# Ionisation energy, electron affinity and minimum direct gap of sheets that contain tin

The table lists 8 sheets that contain tin. For each crystal it gives the ionisation energy, electron affinity and minimum direct gap. All values were calculated with LDA in SIESTA. Before these calculations, the structures had been relaxed with PBE+D3(BJ).

```
crystal            form  ionisation energy (eV)  electron affinity (eV)  minimum direct gap (eV)
SnS2           3 layers                   6.750                   5.457                    1.577
GeSn2Se6   single layer                   6.139                   5.689                    0.825
GeSn3Se7S  single layer                   6.106                   5.670                    0.518
SnSe2          3 layers                   6.099                   5.555                    0.872
HfSn2Se6       2 layers                   6.035                   5.866                    0.511
ZrHfSnSe6      2 layers                   6.013                   5.775                    0.778
TiSnSe4    single layer                   5.758                   5.562                    0.353
Pt4SnSe10      2 layers                   5.290                   4.990                    0.502
```

HfSn2Se6 has the largest electron affinity in the table, at 5.866 eV. Pt4SnSe10 has the smallest, at 4.990 eV. No clear link between the electron affinity and the minimum direct gap appears in this table. A similar electron affinity does not mean a similar minimum direct gap. SnSe2 and TiSnSe4 show this. Their electron affinities are 5.555 eV and 5.562 eV, their minimum direct gaps 0.872 eV and 0.353 eV.